### Calculated work function, mean nearest-neighbour distance, maximum atomic spin moment and density of states near the Fermi level for films with (010) faces that contain boron

Here are 6 films with (010) faces that contain boron, and for each one we've got the work function, mean nearest-neighbour distance, maximum atomic spin moment and density of states near the Fermi level, computed with PBE using the unnamed plane-wave code.

```
crystal        crystal structure                    film  work function (eV)  mean nearest-neighbour distance (Å)  max. spin moment of an atom (μB)  DOS within 0.2 eV of the Fermi level (states/eV per atom)
VFeB2(010)                  Amm2                   4.5 Å               4.439                                1.936                               1.9                                                        1.0
FeB(010)                    Pnma                   5.9 Å               4.864                                1.920                               1.6                                                        0.9
Fe3Co2B5(010)                  –  7 Å, Co at the surface               5.185                                1.922                               1.3                                                        0.8
Mn2Fe3B5(010)                  –  7 Å, Mn at the surface               4.591                                1.934                               2.4                                                        0.7
FeCoB2(010)               P2_1/m                   7.5 Å               5.067                                1.932                               1.9                                                        0.6
Mn2WB4(010)                 Immm                   6.2 Å               4.941                                1.946                               2.7                                                        0.4
```

Roughly speaking, crystals with a larger mean nearest-neighbour distance tend to have a larger maximum atomic spin moment too. One exception is VFeB2(010) against Mn2Fe3B5(010): VFeB2(010) has the larger mean nearest-neighbour distance (1.936 Å versus 1.934 Å), but its maximum atomic spin moment is smaller, 1.9 μB versus 2.4 μB. The range of mean nearest-neighbour distance runs from 1.920 Å for FeB(010) up to 1.946 Å for Mn2WB4(010).